We calculated the mean nearest-neighbour distance and surface energy of 9 films that contain phosphorus with PET-OMat-S, using UPET, and the results are listed below.

```json
[
  {"crystal": "MoP(11-20)", "crystal structure": "WC type", "film": "9.6 Å", "mean nearest-neighbour distance (Å)": 2.4207, "surface energy (J/m²)": 2.3},
  {"crystal": "P3N5(100)", "crystal structure": "Imm2", "film": "3.9 Å", "mean nearest-neighbour distance (Å)": 1.5815, "surface energy (J/m²)": 2.3},
  {"crystal": "Ni2P(10-10)", "crystal structure": "P-62m", "film": "5.0 Å", "mean nearest-neighbour distance (Å)": 2.2287, "surface energy (J/m²)": 1.4},
  {"crystal": "Al2PN(11-20)", "crystal structure": "R-3m", "film": "4.7 Å", "mean nearest-neighbour distance (Å)": 2.0970, "surface energy (J/m²)": 1.1},
  {"crystal": "Al2GaAsP2(010)", "crystal structure": "Imm2", "film": "5.9 Å", "mean nearest-neighbour distance (Å)": 2.3787, "surface energy (J/m²)": 0.9},
  {"crystal": "CoAsP(100)", "crystal structure": "P2_1", "film": "15.6 Å", "mean nearest-neighbour distance (Å)": 2.2569, "surface energy (J/m²)": 0.8},
  {"crystal": "Al3AsP2(11-20)", "crystal structure": "P3m1", "film": "7.8 Å", "mean nearest-neighbour distance (Å)": 2.3645, "surface energy (J/m²)": 0.8},
  {"crystal": "AlGaInP3(11-20)", "crystal structure": "P3m1", "film": "4.0 Å", "mean nearest-neighbour distance (Å)": 2.3503, "surface energy (J/m²)": 0.5},
  {"crystal": "Al3AsPN(11-20)", "crystal structure": "P3m1", "film": "3.7 Å", "mean nearest-neighbour distance (Å)": 2.1041, "surface energy (J/m²)": 0.2}
]
```

MoP(11-20) comes out on top in mean nearest-neighbour distance, at 2.4207 Å, while P3N5(100) sits at the bottom with 1.5815 Å. Sorting by mean nearest-neighbour distance does not bring any clear order into surface energy for this set. Al2PN(11-20) and Al3AsPN(11-20) almost match in mean nearest-neighbour distance, at 2.0970 Å and 2.1041 Å, but differ clearly in surface energy, at 1.1 J/m² and 0.2 J/m².